This page gives calculated volume per atom, density and Young's modulus for 17 crystals of space group Pmc2_1. The calculations were done in UPET at the PET-MAD-S 1.6 level.

```
crystal      volume per atom (Å³)  density (g/cm³)  Young's modulus (GPa)
Bi2SeSI2                     33.9             6.40                  16.15
Cs2Pb2I3Br3                  42.6             5.07                  14.63
HfVB2                        11.0             9.46                 415.95
GaAlP2                       20.4             3.22                 121.30
GaInAsN                      18.7             6.07                 102.10
ZrHfB2                       13.2             9.14                 312.96
Al4RuOs                      13.9             7.93                 256.00
PdPtSiGe                     15.6            10.69                 155.43
In2PN                        20.1             5.67                 103.88
Ga2PN                        15.4             4.98                 174.01
Al2PN                        14.8             2.77                 186.06
Na2SrCdSb2                   29.4             4.61                  39.89
ZrRuSi2                      15.8             6.53                 211.42
ZrTa3Si2                     16.7            11.42                 259.94
SrCaH4                       13.3             2.74                  77.03
Cs2HgTeS                     42.8             4.85                  14.34
ZrHfSi2                      17.3             7.81                 220.22
```

On the whole, the Young's modulus and the volume per atom move in opposite directions: a higher Young's modulus tends to come with a smaller volume per atom. The trend breaks for ZrHfSi2 and SrCaH4. ZrHfSi2 has a Young's modulus of 220.22 GPa and SrCaH4 one of 77.03 GPa, yet the volume per atom is 17.3 Å³ for ZrHfSi2 and 13.3 Å³ for SrCaH4, so larger for ZrHfSi2. The Young's modulus ranges from 14.34 GPa for Cs2HgTeS up to 415.95 GPa for HfVB2. Crystals that contain hafnium (3 of them) have a mean Young's modulus of 316.38 GPa, compared with 123.73 GPa for the others.